## Results for crystals that contain palladium: volume per atom and bulk modulus

This page gives calculated volume per atom and bulk modulus for 6 crystals that contain palladium. The calculations were done in VASP at the PBE level. The mean atomic mass is simply derived from the formula, so it does not depend on the calculations.

```
crystal                mean atomic mass (u)  volume per atom (Å³)  bulk modulus (GPa)
ZrTiPd2Sn2 (P-4m2)                       98                 20.90                 118
PdAs2 (Pa-3)                             85                 18.70                 110
InAuPdPt (Pmm2)                         153                 17.23                 151
CoPdSi (half-Heusler)                    64                 13.89                 173
NiPd (WC type)                           83                 13.40                 171
Fe3PdN (Pm-3m)                           58                 11.49                 194
```

On the whole, the volume per atom and the bulk modulus move in opposite directions: a larger volume per atom tends to come with a lower bulk modulus. ZrTiPd2Sn2 and PdAs2 do not follow this. The volume per atom of ZrTiPd2Sn2 is larger (20.90 Å³ versus 18.70 Å³), but its bulk modulus of 118 GPa is higher than the 110 GPa of PdAs2. ZrTiPd2Sn2 comes out with the largest volume per atom, at 20.90 Å³, while Fe3PdN has the smallest volume per atom, at 11.49 Å³.